For 11 crystals that contain aluminium, the density and mean nearest-neighbour distance were calculated with SevenNet at the SevenNet-0+D3(BJ) level and are given in the table.

| crystal | structure | density (g/cm³) | mean nearest-neighbour distance (Å) |
|---|---|---|---|
| AlInO3 | I4/mcm | 6.2 | 1.950 |
| LaScAl2O6 | R32 | 5.4 | 1.963 |
| LaLuAl2O6 | Pmma | 7.4 | 1.974 |
| YAl3N4 | C2/m | 4.6 | 2.013 |
| Al3Ga3P4N2 | Cm | 3.5 | 2.107 |
| YScAl2N4 | P2/m | 4.7 | 2.149 |
| AlGa5Sb6 | P3m1 | 5.3 | 2.655 |
| AlSb | zinc blende | 4.2 | 2.666 |
| Cs2AlInBrCl5 | I4mm | 3.5 | 2.719 |
| Cs2AlInBr2Cl4 | I4/mmm | 3.6 | 2.739 |
| Cs2AlInBr4Cl2 | I4/mmm | 3.9 | 2.790 |

A higher density usually goes together with a smaller mean nearest-neighbour distance in this table. This does not hold for AlSb and Al3Ga3P4N2: AlSb has the higher density of the two, 4.2 g/cm³ compared with 3.5 g/cm³, while its mean nearest-neighbour distance of 2.666 Å is larger than the 2.107 Å of Al3Ga3P4N2.

For LaScAl2O6 and AlGa5Sb6, the density is nearly the same (5.4 g/cm³, 5.3 g/cm³), whereas the mean nearest-neighbour distance is 1.963 Å for LaScAl2O6 and 2.655 Å for AlGa5Sb6. The largest mean nearest-neighbour distance in the table is that of Cs2AlInBr4Cl2, 2.790 Å, and the smallest is that of AlInO3, 1.950 Å.